### Volume per atom and lattice parameter c across crystals of space group I4/mcm that contain nickel

These are calculated values, not measured ones: volume per atom and lattice parameter c for 8 crystals of space group I4/mcm that contain nickel, computed with r2SCAN using VASP.

| crystal | volume per atom (Å³) | c (Å) |
|---|---|---|
| Al2Ni | 13.55 | 4.8470 |
| Ti2Ni | 14.71 | 4.9019 |
| Ni2B | 8.53 | 4.2141 |
| Hf2Ni | 17.63 | 5.2288 |
| Zr2Ni | 18.28 | 5.2397 |
| NiMo2 | 13.97 | 4.7810 |
| Mg2Ni | 16.72 | 5.2849 |
| Ta2Ni | 15.49 | 4.8407 |

There is a tendency for the volume per atom to be larger where the lattice parameter c is larger. Al2Ni and NiMo2 go against this: the lattice parameter c of Al2Ni is larger (4.8470 Å against 4.7810 Å), yet its volume per atom is smaller (13.55 Å³ against 13.97 Å³). Replacing one element by the next one down its group changes the volume per atom without a consistent direction: Ti2Ni 14.71 Å³, Zr2Ni 18.28 Å³, Hf2Ni 17.63 Å³. Ni2B sits at the low end with a volume per atom of 8.53 Å³, and Zr2Ni at the high end with 18.28 Å³.